Maximum shift of a host atom and defect formation energy for a set of point defects in crystals that contain arsenic

Data: maximum shift of a host atom and defect formation energy of 15 point defects in crystals that contain arsenic, each value calculated in MACE with MACE-MPA-0.

| crystal | crystal structure | defect | max. shift of a host atom (Å) | defect formation energy (eV) |
|---|---|---|---|---|
| CdSnAsP | R3m | P vacancy, cell of 27 atoms | 0.5 | 0.353 |
| Ga2InAs2N | P3m1 | In-on-Ga antisite (next to 4 As), cell of 24 atoms | 0.2 | 0.639 |
| InNi6As | P4/mmm | In-on-As antisite, cell of 32 atoms | 0.1 | 0.668 |
| Al2BiAs | P3m1 | As-on-Al antisite (next to 1 As and 3 Bi), cell of 36 atoms | 0.1 | 0.883 |
| SrPd2As2 | P4/nmm | Pd vacancy (4-fold site), cell of 29 atoms | 0.1 | 1.101 |
| Nb2AsC | P6_3/mmc | C vacancy, cell of 31 atoms | 0.1 | 1.412 |
| In5Sb2AsP2 | Cm | As interstitial, cell of 31 atoms | 1.2 | 1.640 |
| CdPbAs2 | I-42d | Cd vacancy, cell of 31 atoms | 0.3 | 1.676 |
| AlGa2In3As6 | P3m1 | Ga interstitial, cell of 37 atoms | 0.3 | 1.923 |
| YSc3AlInAs6 | Pmm2 | As vacancy (site 5 of 6), cell of 23 atoms | 0.2 | 1.939 |
| AlIn3As4 | R3m | In vacancy (site 2 of 3), cell of 31 atoms | 0.3 | 1.983 |
| B12AsP | R3m | B-on-P antisite, cell of 56 atoms | 0.2 | 2.032 |
| Ta2AsP | P-6m2 | Ta vacancy, cell of 35 atoms | 0.1 | 2.227 |
| B3AsP2 | P3m1 | B vacancy (next to 1 As and 3 P), cell of 23 atoms | 0.1 | 2.241 |
| Ga3In3As5P | Pmm2 | As vacancy (site 2 of 3), cell of 23 atoms | 0.6 | 2.244 |

Between the maximum shift of a host atom and the defect formation energy there is no clear relation in this data. In the table, the As vacancy in Ga3In3As5P has the highest defect formation energy, at 2.244 eV, and the P vacancy in CdSnAsP has the lowest defect formation energy, at 0.353 eV.

Defect energies are for neutral defects, with atoms exchanged with the pure elements.